**Table of shear modulus and elastic constant C13 for crystals that contain lithium**

This table covers 6 crystals that contain lithium. Its columns hold the shear modulus and elastic constant C13, which we obtain from GFN1-xTB calculations in tblite 0.8.0.

| crystal | shear modulus (GPa) | C13 (GPa) |
|---|---|---|
| LiW6Se8 (R-3) | 23.8 | 45 |
| LiW3S6 (P-3m1) | 42.4 | 39 |
| LiMo3S6 (P-3m1) | 27.1 | 32 |
| LiZnC12 (P6/mmm) | 70.6 | 4 |
| LiCdC12 (P6/mmm) | 67.4 | 2 |
| LiHgC12 (P6/mmm) | 63.6 | 2 |

Crystals with a higher shear modulus mostly have a lower elastic constant C13. Compare LiZnC12 and LiHgC12. The shear modulus of LiZnC12 is higher, 70.6 GPa against 63.6 GPa, but its elastic constant C13 is higher: 4 GPa against 2 GPa. The shear modulus is highest for LiZnC12 and lowest for LiW6Se8: 70.6 GPa against 23.8 GPa. Going down the group in LiZnC12 70.6 GPa, LiCdC12 67.4 GPa, LiHgC12 63.6 GPa, the shear modulus decreases every time.